## Computed mean nearest-neighbour distance, electron affinity and ionisation energy for a set of films with (11-20) faces that contain phosphorus

What follows is a table of 10 films with (11-20) faces that contain phosphorus together with their mean nearest-neighbour distance, electron affinity and ionisation energy, each value calculated with PBEsol in VASP.

| crystal | crystal structure | film | mean nearest-neighbour distance (Å) | electron affinity (eV) | ionisation energy (eV) |
|---|---|---|---|---|---|
| Ba2PCl(11-20) | R-3m | 9.2 Å | 3.0304 | 1.820 | 3.0 |
| In5SbAs3P(11-20) | R3m | 4.3 Å | 2.5837 | 3.650 | 5.1 |
| Al3Ga2AsP4(11-20) | R3m | 3.9 Å | 2.3044 | 3.828 | 5.8 |
| GaInAsP(11-20) | R3m | 8.1 Å | 2.4287 | 3.968 | 5.1 |
| In5As2P3(11-20) | R3m | 8.4 Å | 2.5526 | 4.002 | 5.1 |
| AlGaSbP(11-20) | P3m1 | 12.3 Å | 2.4257 | 4.070 | 4.7 |
| Al2InAsP2(11-20) | P3m1 | 8.0 Å | 2.3952 | 4.231 | 5.4 |
| AlP(11-20) | wurtzite | 5.8 Å | 2.3318 | 4.552 | 5.8 |
| Al3Ga2Sb4P(11-20) | R3m | 6.4 Å | 2.5639 | 4.905 | 4.9 |
| Ga2InP3(11-20) | P3m1 | 5.9 Å | 2.3663 | 4.915 | 5.3 |

Among all entries, Ba2PCl(11-20) shows the largest mean nearest-neighbour distance and Al3Ga2AsP4(11-20) the smallest mean nearest-neighbour distance, with values of 3.0304 Å and 2.3044 Å respectively. The two properties tend to move in opposite directions: where the ionisation energy is higher, the mean nearest-neighbour distance is usually smaller. Not every pair fits the tendency. The ionisation energy of In5SbAs3P(11-20) (5.1 eV) is higher than that of AlGaSbP(11-20) (4.7 eV), but the mean nearest-neighbour distance of In5SbAs3P(11-20), 2.5837 Å, is larger than the 2.4257 Å found for AlGaSbP(11-20).